### Effective electron mass and volume per atom for a set of crystals of space group R3m

The following table gathers calculated effective electron mass and volume per atom for 18 crystals of space group R3m. The calculations were performed in VASP 6.6.1 at the LAK level.

```
crystal     electron mass (mₑ)  volume per atom (Å³)
Mg2TeSe                  0.234                30.435
YAlN2                    0.273                14.476
ScZnInO4                 0.290                13.044
ScGaO3                   0.303                11.928
LiAlS2                   0.305                19.870
SiSnC2                   0.324                13.418
ScBiO3                   0.349                15.077
AlBAsN                   0.378                12.625
Si4SnC5                  0.385                11.574
MgAl2O4                  0.391                 9.443
Cs2CdSeSO6               0.659                18.520
KLaTeS                   0.677                34.583
SrZrO3                   0.698                14.623
KScTeS                   0.737                28.138
HfZnP2                   0.869                23.593
LuScO3                   0.911                13.544
KNbO3                    1.142                13.384
CsS3F                    3.869                35.699
```

The volume per atom is largest for CsS3F, with 35.699 Å³, and smallest for MgAl2O4, with 9.443 Å³. One looks in vain here for a systematic link between the effective electron mass and the volume per atom. If one separates the 3 crystals that contain tellurium from the others, the mean volume per atom is 31.052 Å³ in the first group and 16.055 Å³ in the second. It should be borne in mind that such calculations say nothing about whether every one of these crystals can be synthesised. Some are purely hypothetical.